Here are 7 crystals of space group I-4m2. The columns show density, band gap and mean nearest-neighbour distance. These are calculated values. The method is TM, and the program is VASP 6.6.1. The mean atomic mass comes straight from the chemical formula. It is not part of the calculations. Calculations like these leave one question open. Can each crystal actually be made? They do not say, and some crystals here are only predicted.

| crystal | mean atomic mass (u) | density (g/cm³) | band gap (eV) | mean nearest-neighbour distance (Å) |
|---|---|---|---|---|
| In3P2N | 70.1 | 5.4 | 0.000 | 2.38 |
| In3BiP2 | 102.6 | 5.9 | 0.000 | 2.62 |
| Al3AsN2 | 30.6 | 3.8 | 0.000 | 2.01 |
| In3SbP2 | 88.0 | 5.2 | 0.189 | 2.61 |
| Ga2CuPSe2 | 65.3 | 5.2 | 0.435 | 2.37 |
| Ga2CuPS2 | 49.7 | 4.3 | 0.588 | 2.30 |
| Zr2SiGeO8 | 34.3 | 5.0 | 4.720 | 1.77 |

A larger mean nearest-neighbour distance mostly goes with a higher mean atomic mass. The link is not strict. An exception is Al3AsN2 compared with Zr2SiGeO8. Its mean nearest-neighbour distance is larger: 2.01 Å versus 1.77 Å. Its mean atomic mass is lower: 30.6 u versus 34.3 u.